Here we look at 14 films that contain lithium. For each one, PBE calculations in Quantum ESPRESSO 7.5 gave the electron affinity, ionisation energy and minimum direct gap shown in the table.

| crystal | crystal structure | film | electron affinity (eV) | ionisation energy (eV) | minimum direct gap (eV) |
|---|---|---|---|---|---|
| LiCdAs(110) | half-Heusler | 6.7 Å | 3.778 | 4.3 | 0.5 |
| LiP5(100) | Pna2_1 | 15.7 Å | 3.800 | 4.6 | 0.8 |
| Li3Bi(0001) | P6_3/mmc | 12.8 Å | 2.276 | 3.0 | 0.9 |
| Li3As(11-20) | P6/mmm | 11.3 Å | 3.118 | 4.0 | 1.0 |
| LiZnP(110) | half-Heusler | 10.2 Å | 2.957 | 4.1 | 1.3 |
| LiGaO2(110) | P4/mmm | 4.2 Å | 4.589 | 5.8 | 1.6 |
| LiCuO(110) | I4/mmm | 18.1 Å | 2.342 | 3.9 | 1.6 |
| Li2TaSbO6(11-20) | R-3 | 7.8 Å | 5.038 | 7.2 | 2.1 |
| Li3PSe2S2(110) | Fmm2 | 5.8 Å | 3.181 | 5.5 | 2.3 |
| Li3Zn2SbO6(010) | C2/m | 13.7 Å | 3.298 | 5.6 | 2.3 |
| CsLiTeO4(100) | I-4 | 12.1 Å | 3.886 | 6.6 | 2.8 |
| Li4AgCl5(100) | I4/mmm | 7.5 Å | 3.178 | 6.3 | 3.1 |
| LiGeBO4(100) | I-4 | 4.6 Å | 3.140 | 6.9 | 3.8 |
| LiCl(10-10) | – | 14 Å, Cl at the surface | 1.709 | 7.5 | 5.8 |

Crystals with a higher ionisation energy mostly have a larger minimum direct gap as well. Not every pair follows this. For LiP5(100) and LiCuO(110) the ionisation energy is 4.6 eV and 3.9 eV, and the minimum direct gap is 0.8 eV and 1.6 eV, so LiP5(100) has the higher ionisation energy but the smaller minimum direct gap. The highest ionisation energy in the table belongs to LiCl(10-10) (7.5 eV), the lowest to Li3Bi(0001) (3.0 eV).